### Volume per atom and density of crystals that contain nickel

This table covers 15 crystals that contain nickel. Its columns give the volume per atom and density. The numbers come from LDA calculations run in CP2K.

| crystal | structure | volume per atom (Å³) | density (g/cm³) |
|---|---|---|---|
| KIn9Ni2 | P6/mmm | 22.7 | 7.2 |
| NiB | Cmcm | 7.6 | 7.6 |
| CoNi3Si8 | C2/m | 12.4 | 5.1 |
| ZnNiAg | P-62m | 13.5 | 9.5 |
| TiNi3 | Cu3Au type | 10.9 | 8.5 |
| MnNiSb | half-Heusler | 16.0 | 8.1 |
| Ni4SiGeO8 | F-43m | 9.2 | 6.0 |
| Ni3P3TeCl3 | R3 | 19.4 | 4.3 |
| Ni3Pb2S2 | R-3m | 16.4 | 9.5 |
| CoNiSi4 | C2/m | 12.3 | 5.2 |
| CdNiO4 | Imma | 14.0 | 4.6 |
| Zn3Ni4Si3 | Pm | 12.2 | 7.0 |
| ScNiO3 | P4mm | 10.0 | 5.0 |
| In2Ni3Cu3 | Pmm2 | 12.7 | 9.8 |
| AlNi | Pnma | 11.4 | 6.2 |

The density does not rise or fall in any clear way with the volume per atom. For these crystals, the two seem unrelated. Density is the mean atomic mass divided by the volume per atom. Take the mass in u and the volume in Å³. Then multiply by 1.6605 to get g/cm³.

The density is highest for In2Ni3Cu3. Its value is 9.8 g/cm³. The density is lowest for Ni3P3TeCl3. Its value is 4.3 g/cm³. The table contains 3 crystals that contain oxygen. For these, the mean density comes to 5.2 g/cm³. For all others it comes to 7.3 g/cm³. The method LDA usually gives slightly smaller volumes than measured. This in turn gives slightly higher densities.